This screening covered 11 crystals that contain ruthenium. Their maximum atomic spin moment and volume per atom were computed with PBEsol in VASP and are collected in the table. The mean atomic mass depends only on the formula, so it is not a result of the calculations.

| crystal | structure | max. spin moment of an atom (μB) | mean atomic mass (u) | volume per atom (Å³) |
|---|---|---|---|---|
| LaEuAl6Ru4 | P6/mmm | 6.427 | 71 | 17.5 |
| Mn3Ru3AsP2 | P-6 | 3.377 | 67 | 13.3 |
| Mn2PdRu | P4/mmm | 3.321 | 79 | 13.4 |
| Ba2AlRuO6 | Fm-3m | 1.668 | 50 | 12.1 |
| Hf2TiRuO8 | P2 | 1.400 | 53 | 11.1 |
| Mg2RuO4 | Cmce | 1.371 | 31 | 10.9 |
| VCo4Ru5 | P4/mmm | 1.364 | 79 | 12.2 |
| CoNi8Ru3 | Pmmm | 1.126 | 69 | 11.1 |
| Co3RhRu4 | Pmm2 | 1.001 | 85 | 12.2 |
| NbRuPb2O6 | I4/m | 0.749 | 70 | 12.6 |
| AlGaRu4O8 | F-43m | 0.507 | 45 | 10.6 |

Sorting the table by volume per atom shows the mean atomic mass mostly increasing along with it. Compare LaEuAl6Ru4 and Co3RhRu4. The volume per atom of LaEuAl6Ru4 (17.5 Å³) is larger than that of Co3RhRu4 (12.2 Å³), but the mean atomic mass of LaEuAl6Ru4 (71 u) is lower than that of Co3RhRu4 (85 u). If we split the table into crystals that contain oxygen and those that do not, the 5 in the first group have a mean volume per atom of 11.5 Å³ and the rest a mean of 13.3 Å³. The volume per atom ranges from 10.6 Å³ for AlGaRu4O8 to 17.5 Å³ for LaEuAl6Ru4. Calculations of this kind do not show whether all of these crystals can be made, and some of them exist only on paper.